**Results for crystals that contain indium: elastic constant C44 and bulk modulus**

The table below lists the elastic constant C44 and bulk modulus of 7 crystals that contain indium, all of which were calculated with PBE+D3(BJ) in SIESTA 5.4.2.

```
crystal             C44 (GPa)  bulk modulus (GPa)
InBSbP (R3m)            36.83                75.0
InBAsP (R3m)            40.34                79.8
InAgO2 (R-3m)            5.14               110.8
Sr2InSbO6 (P4/mmm)      27.60               125.1
Ba2InSbO6 (P4/mmm)      66.05               119.1
InCuO2 (R-3m)           11.99               120.8
AlGaIn2O6 (P-6m2)       93.04               172.5
```

The elastic constant C44 ranges from 5.14 GPa for InAgO2 up to 93.04 GPa for AlGaIn2O6. As far as this table shows, the elastic constant C44 and the bulk modulus vary independently of each other.